The density of states near the Fermi level and work function in this table belong to 11 films that contain palladium and result from calculations with PBEsol in VASP 6.6.1. The structures come from an earlier relaxation with PBE, not with the method used here.

| crystal | crystal structure | film | DOS within 0.2 eV of the Fermi level (states/eV per atom) | work function (eV) |
|---|---|---|---|---|
| NiPdSi2(010) | Pmc2_1 | 17.8 Å | 0.424 | 4.4 |
| PdPtSbI(11-20) | P3m1 | 4.2 Å | 0.651 | 4.5 |
| TiPdSi2(010) | P2_1/m | 7.1 Å | 0.650 | 4.6 |
| Pd2PbAs2(100) | P4/nmm | 8.8 Å | 0.548 | 4.7 |
| Ni2Pd3Te5(11-20) | – | 10 Å, Ni at the surface | 0.610 | 4.7 |
| PdPtSiGe(100) | Pmn2_1 | 7.2 Å | 0.443 | 4.7 |
| NiPd2RuGe2(001) | P-4m2 | 13.0 Å | 0.973 | 4.8 |
| NiPdSiGe(110) | Pmm2 | 9.4 Å | 0.285 | 4.8 |
| Ag2Au5Pd3(11-20) | – | 7 Å, Ag at the surface | 0.397 | 4.9 |
| CoPdAs(100) | Pnma | 13.0 Å | 0.646 | 4.9 |
| AuPd(11-20) | – | 7 Å, Pd at the surface | 0.812 | 5.0 |

The density of states near the Fermi level goes up and down with no clear dependence on the work function. The work function ranges from 4.4 eV for NiPdSi2(010) up to 5.0 eV for AuPd(11-20).